# A table of films that contain oxygen and their work function and density of states near the Fermi level

The table below lists the work function and density of states near the Fermi level of 10 films that contain oxygen. All values were calculated with r2SCAN in VASP. Before these calculations, the crystal structures had been relaxed with a different method, LDA.

```json
[
  {"crystal": "VO2(100)", "crystal structure": "–", "film": "11 Å, O at the surface", "work function (eV)": 5.8, "DOS within 0.2 eV of the Fermi level (states/eV per atom)": 0.62},
  {"crystal": "Mo2P2O(0001)", "crystal structure": "R-3m", "film": "6.2 Å", "work function (eV)": 4.8, "DOS within 0.2 eV of the Fermi level (states/eV per atom)": 0.90},
  {"crystal": "CoPdO2(11-20)", "crystal structure": "R-3m", "film": "4.2 Å", "work function (eV)": 4.6, "DOS within 0.2 eV of the Fermi level (states/eV per atom)": 0.58},
  {"crystal": "BaIrPbO4(001)", "crystal structure": "–", "film": "13 Å, Pb at the surface", "work function (eV)": 4.0, "DOS within 0.2 eV of the Fermi level (states/eV per atom)": 0.53},
  {"crystal": "MoO2(001)", "crystal structure": "P4_2/mnm", "film": "6.7 Å", "work function (eV)": 3.8, "DOS within 0.2 eV of the Fermi level (states/eV per atom)": 0.19},
  {"crystal": "TiWO4(100)", "crystal structure": "I-4m2", "film": "3.9 Å", "work function (eV)": 3.8, "DOS within 0.2 eV of the Fermi level (states/eV per atom)": 0.46},
  {"crystal": "Ti3O5(001)", "crystal structure": "Cmcm", "film": "14.6 Å", "work function (eV)": 3.0, "DOS within 0.2 eV of the Fermi level (states/eV per atom)": 0.45},
  {"crystal": "BaSrIrO4(001)", "crystal structure": "–", "film": "13 Å, Sr at the surface", "work function (eV)": 2.9, "DOS within 0.2 eV of the Fermi level (states/eV per atom)": 0.52},
  {"crystal": "TiO(010)", "crystal structure": "C2/m", "film": "6.1 Å", "work function (eV)": 2.7, "DOS within 0.2 eV of the Fermi level (states/eV per atom)": 0.36},
  {"crystal": "Ba2IrO4(001)", "crystal structure": "I4/mmm", "film": "19.6 Å", "work function (eV)": 2.1, "DOS within 0.2 eV of the Fermi level (states/eV per atom)": 0.47}
]
```

The density of states near the Fermi level runs from 0.19 states/eV per atom for MoO2(001) up to 0.90 states/eV per atom for Mo2P2O(0001). There is a tendency here: a higher density of states near the Fermi level usually goes along with a larger work function. Ba2IrO4(001) and MoO2(001) go against this. With 0.47 states/eV per atom, Ba2IrO4(001) has the higher density of states near the Fermi level (for MoO2(001) it is 0.19 states/eV per atom), but the work function of Ba2IrO4(001), 2.1 eV, is smaller than that of MoO2(001), 3.8 eV. A further exception shows up when we compare BaSrIrO4(001) with TiWO4(100). Even though BaSrIrO4(001) has the higher density of states near the Fermi level of the two (0.52 states/eV per atom versus 0.46 states/eV per atom), the work function of BaSrIrO4(001) is smaller, with 2.9 eV while TiWO4(100) reaches 3.8 eV.